The table lists the densities of states near the Fermi level of 14 crystals of four elements, as calculated with MS2 in VASP. Prior to these calculations, the structures were relaxed with LDA. The mean atomic mass follows from the composition and is therefore not a calculated result.

| crystal | structure | mean atomic mass (u) | DOS within 0.2 eV of the Fermi level (states/eV per atom) |
|---|---|---|---|
| LuFeAsO | P4/nmm | 80 | 0.412 |
| CoNiPtSi6 | Imm2 | 53 | 0.140 |
| Ti4ZnSnN2 | P-6m2 | 50 | 0.517 |
| Sr2NbWO6 | P4/m | 55 | 0.234 |
| CoNiOsSi6 | Imm2 | 53 | 0.330 |
| La2TiVO6 | Fm-3m | 47 | 0.337 |
| CoNiSiGe | Pmc2_1 | 55 | 0.298 |
| CoNiIrSi6 | Imm2 | 53 | 0.240 |
| LaFeAsO | P4/nmm | 71 | 0.461 |
| CoNiSiGe | Pmn2_1 | 55 | 0.309 |
| La2TiMnO6 | Fm-3m | 48 | 0.284 |
| CoNiRuSi6 | Imm2 | 43 | 0.314 |
| Ga3In2Bi2As3 | R3m | 108 | 0.152 |
| Mn2Al2GePb | P4mm | 74 | 0.304 |

In the present data, the density of states near the Fermi level and the mean atomic mass are not related in any evident way.

Some of these crystals exist only on paper, and calculations of this kind do not reveal whether all of them can be made.